A table of crystals of space group P1 that contain sulfur with their mean nearest-neighbour distance, effective electron mass and lattice parameter b

The table covers 9 crystals of space group P1 that contain sulfur. Its columns give the mean nearest-neighbour distance, effective electron mass and lattice parameter b, computed with PBEsol in GPAW 26.7.0.

```
crystal      mean nearest-neighbour distance (Å)  electron mass (mₑ)  b (Å)
Zn4Te2SeS                                   2.44                0.10   8.17
Na6AsPSe4S4                                 2.45                0.50   7.12
AlGa3TeSeS2                                 2.38                0.36   6.95
Ga4TeSe2S3                                  2.38                0.17   6.67
Si3SnSe4S4                                  2.21                0.38   6.13
ZnHgSnSe3S                                  2.43                0.11   5.77
Li2AlInSeS3                                 2.35                0.32   5.74
SiGeSeS3                                    2.18                0.70   5.68
ZrZnCu2Se3S                                 2.34                0.57   5.61
```

Of all the crystals here, Zn4Te2SeS has the largest lattice parameter b: 8.17 Å. At the other end sits ZrZnCu2Se3S, with 5.61 Å. Here lattice parameter b and mean nearest-neighbour distance mostly rise together. A larger lattice parameter b usually comes with a larger mean nearest-neighbour distance. Si3SnSe4S4 is an exception. Its lattice parameter b is larger than that of Li2AlInSeS3 (6.13 Å against 5.74 Å). Yet its mean nearest-neighbour distance is smaller: 2.21 Å against 2.35 Å. For the 3 crystals that contain tellurium, the lattice parameter b averages 7.26 Å. For all the others it averages 6.01 Å.